**Films with (001) faces and their calculated electron affinity, ionisation energy and minimum direct gap**

The following table holds 16 films with (001) faces. For each of them the electron affinity, ionisation energy and minimum direct gap were calculated with HSE06@PBE, and the program used was GPAW. Before these calculations, the structures were relaxed with a different method, LDA.

| crystal | crystal structure | film | electron affinity (eV) | ionisation energy (eV) | minimum direct gap (eV) |
|---|---|---|---|---|---|
| RbF(001) | rock salt | 10.9 Å | 0.62 | 7.419 | 6.92 |
| SiO2(001) | P4_12_12 | 6.8 Å | 3.68 | 9.286 | 5.66 |
| ZrHfO4(001) | P2_1/c | 5.3 Å | 2.55 | 7.910 | 5.36 |
| MgSiO3(001) | Pnma | 4.8 Å | 2.19 | 7.359 | 5.31 |
| MgO(001) | rock salt | 10.4 Å | 1.24 | 6.477 | 5.24 |
| BaCO3(001) | Pnma | 4.4 Å | 0.82 | 5.873 | 5.10 |
| CaO(001) | rock salt | 14.2 Å | 0.97 | 5.297 | 4.33 |
| HfO2(001) | rutile | 4.8 Å | 1.80 | 5.894 | 4.09 |
| Ba2SnO4(001) | I4/mmm | 6.6 Å | 1.05 | 4.876 | 3.94 |
| Mg4ZnO5(001) | Immm | 22.1 Å | 2.27 | 5.912 | 3.64 |
| MgCdO2(001) | – | 8 Å, Cd at the surface | 2.42 | 3.948 | 3.13 |
| AlGaInN3(001) | P2_1 | 9.8 Å | 3.98 | 6.894 | 2.92 |
| Ta2O5(001) | C2/m | 3.4 Å | 3.62 | 6.434 | 2.87 |
| SiGe(001) | Pmma | 5.5 Å, H-capped | 3.02 | 5.636 | 2.62 |
| PbS(001) | rock salt | 8.8 Å | 3.23 | 4.599 | 1.38 |
| PdPtSe2S2(001) | P2_1/c | 8.4 Å | 4.68 | 5.249 | 0.80 |

The ionisation energy ranges from 3.948 eV for MgCdO2(001) up to 9.286 eV for SiO2(001). Crystals with a higher ionisation energy mostly have a larger minimum direct gap as well. One exception: AlGaInN3(001) has a higher ionisation energy than BaCO3(001) (6.894 eV against 5.873 eV), while its minimum direct gap is smaller (2.92 eV against 5.10 eV).